Crystals of two elements, maximum zone-centre phonon frequency without LO shift and c-axis lattice thermal conductivity at 300 K

The table holds 7 crystals of two elements with their maximum zone-centre phonon frequency without LO shift and c-axis lattice thermal conductivity at 300 K, all calculated with PET-MAD-S 1.6 using UPET 0.3.1.

| crystal | structure | max. phonon at Γ, no LO shift (cm⁻¹) | c-axis lattice thermal conductivity at 300 K (W/(m K)) |
|---|---|---|---|
| Si2Sn | I-4m2 | 441.6 | 34.33 |
| Si3Ge | P-4m2 | 489.6 | 71.67 |
| SiGe | wurtzite | 413.3 | 135.65 |
| TiO2 | I4_1/amd | 603.3 | 4.76 |
| CdSe | wurtzite | 183.4 | 7.78 |
| AlN | wurtzite | 733.6 | 268.90 |
| Si11Ge | P3m1 | 502.9 | 43.56 |

AlN has the highest c-axis lattice thermal conductivity at 300 K in the table (268.90 W/(m K)), and TiO2 has the lowest c-axis lattice thermal conductivity at 300 K (4.76 W/(m K)). I checked whether the c-axis lattice thermal conductivity at 300 K tracks the maximum zone-centre phonon frequency without LO shift, and in this set it does not in any clear way.